Calculated Fermi velocity, mean nearest-neighbour distance and density of crystals of space group R-3m

The following table contains calculated values of the Fermi velocity, mean nearest-neighbour distance and density for 11 crystals of space group R-3m. The calculations were performed in CP2K 2026.2 with PBEsol.

| crystal | mean Fermi velocity (×10⁵ m/s) | mean nearest-neighbour distance (Å) | density (g/cm³) |
|---|---|---|---|
| PtGeO2 | 4.71 | 2.03 | 9.987 |
| NbBiO2 | 3.48 | 2.36 | 7.809 |
| FeNi | 3.70 | 2.49 | 8.710 |
| Al3Ru | 7.31 | 2.62 | 4.938 |
| Al2TeS | 7.33 | 2.70 | 4.260 |
| Ga2TeS | 8.72 | 2.72 | 5.854 |
| TaCu | 5.30 | 2.77 | 13.461 |
| Au2ICl | 4.42 | 2.82 | 10.027 |
| In2TeS | 7.46 | 2.90 | 6.288 |
| MgGeSb2 | 7.89 | 2.93 | 5.492 |
| InSb | 10.22 | 3.05 | 6.949 |

The highest Fermi velocity in the table belongs to InSb (10.22 ×10⁵ m/s). The lowest belongs to NbBiO2 (3.48 ×10⁵ m/s). As a rule, though not without exceptions, the crystals with the larger mean nearest-neighbour distance are also those with the higher Fermi velocity. The tendency is not followed by Au2ICl and Al3Ru. Here Au2ICl has the larger mean nearest-neighbour distance, 2.82 Å compared with 2.62 Å, while its Fermi velocity of 4.42 ×10⁵ m/s is lower than the value of 7.31 ×10⁵ m/s for Al3Ru. The 3 crystals that contain sulfur have a mean Fermi velocity of 7.84 ×10⁵ m/s, compared with 5.88 ×10⁵ m/s for the remaining crystals. No monotonic trend in Fermi velocity is seen down the group in the series Al2TeS 7.33 ×10⁵ m/s, Ga2TeS 8.72 ×10⁵ m/s, In2TeS 7.46 ×10⁵ m/s.